## Crystals of space group P31m that contain arsenic: lattice parameter a, density and formation energy

Using PET-OMAD-S+D3(BJ) in UPET 0.3.1, I worked out the lattice parameter a, density and formation energy for 7 crystals of space group P31m that contain arsenic, and these calculated values make up the table below.

\begin{tabular}{lrrr}
\hline
crystal & a (Å) & density (g/cm³) & formation energy (eV/atom) \\
\hline
Al6SbAs3P2 & 6.88 & 3.55 & -0.3445 \\
Al2Ga3InAs6 & 6.93 & 5.00 & -0.2645 \\
AlGa3In2As6 & 7.01 & 5.33 & -0.2175 \\
In6SbAs3P2 & 7.35 & 5.57 & -0.1041 \\
In6SbAs2P3 & 7.31 & 5.43 & -0.0943 \\
In6Sb2As3P & 7.48 & 5.72 & -0.0710 \\
In6Sb2AsP3 & 7.39 & 5.48 & -0.0557 \\
\hline
\end{tabular}

The lattice parameter a is largest for In6Sb2As3P, at 7.48 Å, and smallest for Al6SbAs3P2, at 6.88 Å. On the whole, crystals with a larger lattice parameter a also have a higher density, although the pattern is not perfect. One exception concerns In6Sb2AsP3 and In6SbAs3P2. The lattice parameter a is larger for In6Sb2AsP3 (7.39 Å) than for In6SbAs3P2 (7.35 Å), while the density of In6Sb2AsP3, at 5.48 g/cm³, is lower than that of In6SbAs3P2, at 5.57 g/cm³. If the table is split into the 3 crystals that contain aluminium and the remainder, the mean lattice parameter a is 6.94 Å for the first group and 7.38 Å for the second.